Calculated formation energy, density, density of states near the Fermi level and volume per atom of crystals that contain molybdenum

Calculations with r2SCAN in the unnamed code give the formation energy, density, density of states near the Fermi level and volume per atom of the 8 crystals that contain molybdenum collected in the table.

```
crystal	structure	formation energy (eV/atom)	density (g/cm³)	DOS within 0.2 eV of the Fermi level (states/eV per atom)	volume per atom (Å³)
V6Mo	R-3	-0.044	7.0	1.38	13.6
Mo3Sn	Pm-3n	0.051	10.2	0.57	16.5
HfMoSi	Ima2	-0.564	10.3	0.52	16.3
AlCuWMo	F-43m	0.155	10.5	0.49	14.6
W5Mo2	Fmmm	0.005	16.6	0.47	15.8
Ti2MoCN2	P3m1	-1.213	6.5	0.45	9.8
Ta3MoC4	Pmmm	-0.530	13.0	0.38	10.9
CrMoCN	P-6m2	-0.228	7.9	0.37	9.1
```

Crystals with a larger volume per atom mostly have a higher density of states near the Fermi level as well. Not every pair fits, however. For HfMoSi and V6Mo the volume per atom is 16.3 Å³ and 13.6 Å³, and the density of states near the Fermi level is 0.52 states/eV per atom and 1.38 states/eV per atom, so the larger volume per atom here goes with the lower density of states near the Fermi level. These calculations cannot tell us whether every crystal listed can be made in practice, and several exist only on paper.